Calculations with r2SCAN in VASP gave the density, mean nearest-neighbour distance and formation energy of 7 crystals that contain silicon. These values are collected in the table.

```
crystal	structure	density (g/cm³)	mean nearest-neighbour distance (Å)	formation energy (eV/atom)
Hf3Rh3SiGe2	P-6	11.7	2.560	-0.991
Pd4SiGe	P-6	10.0	2.497	-0.623
ZrTi2TaSi8	C222	5.6	2.562	-0.481
CoPtSiGe	Pmc2_1	10.6	2.309	-0.437
ZrSi2	I4/mmm	5.0	2.655	-0.339
Mg2ZnSi2GeP6	Cm	2.8	2.276	-0.260
Si3Ge3Sn2	P3m1	4.6	2.444	0.101
```

In formation energy, Si3Ge3Sn2 leads the table with 0.101 eV/atom. Hf3Rh3SiGe2 comes last with -0.991 eV/atom. Where the density is higher, the formation energy is mostly lower. Check CoPtSiGe and Pd4SiGe for yourself. CoPtSiGe has the higher density (10.6 g/cm³, against 10.0 g/cm³ for Pd4SiGe), yet its formation energy (-0.437 eV/atom) is higher than that of Pd4SiGe (-0.623 eV/atom).